Table of calculated densities of states near the Fermi level for crystals of space group P6_3/mmc

Calculations with LAK, carried out in VASP 6.6.1, provided the densities of states near the Fermi level of the 8 crystals of space group P6_3/mmc given in the table. The crystal structures were relaxed beforehand with r2SCAN. The mean atomic mass depends only on the chemical formula and is therefore not a result of the calculations.

| crystal | mean atomic mass (u) | DOS within 0.2 eV of the Fermi level (states/eV per atom) |
|---|---|---|
| NbN | 53.46 | 0.604 |
| Mo3C2 | 62.37 | 0.575 |
| CaIn2 | 89.91 | 0.118 |
| Cr2AlB | 35.45 | 0.708 |
| La2In | 130.88 | 1.325 |
| InCu3 | 76.36 | 0.294 |
| La2Hg | 159.47 | 1.135 |
| SrMg3 | 40.13 | 0.634 |

The density of states near the Fermi level does not follow the mean atomic mass in any clear way for these crystals. Of the crystals listed, La2In has the highest density of states near the Fermi level (1.325 states/eV per atom) and CaIn2 the lowest density of states near the Fermi level (0.118 states/eV per atom).